Computed surface energy and mean nearest-neighbour distance of films that contain tin

I ran MACE-MPA-0 calculations in MACE for 9 films that contain tin, and the table gives their surface energy and mean nearest-neighbour distance.

```
crystal	crystal structure	film	surface energy (J/m²)	mean nearest-neighbour distance (Å)
BaSn(001)	Cmcm	4.7 Å	0.422	3.2229
Ge3Sn2Te4Se(11-20)	R3m	6.4 Å	0.321	2.7382
SnSe(001)	rock salt	6.0 Å	0.071	2.7239
MgSnAs2(110)	I-42d	6.5 Å	0.512	2.6132
CuSnAs2(110)	I-42d	4.1 Å	0.504	2.4207
SnP(11-20)	P-3m1	6.2 Å	0.385	2.3991
Cd2SnO4(010)	Pbam	10.1 Å	0.803	2.1361
Li2SnN2(10-11)	P-3m1	5.0 Å	0.776	2.1076
GeSnO4(100)	Cmmm	12.9 Å	0.951	1.9255
```

The surface energy is highest for GeSnO4(100) (0.951 J/m²) and lowest for SnSe(001) (0.071 J/m²). Crystals with a higher surface energy mostly have a smaller mean nearest-neighbour distance. BaSn(001) does not follow this: its surface energy is higher than that of SnSe(001) (0.422 J/m² against 0.071 J/m²), yet its mean nearest-neighbour distance is larger (3.2229 Å against 2.7239 Å).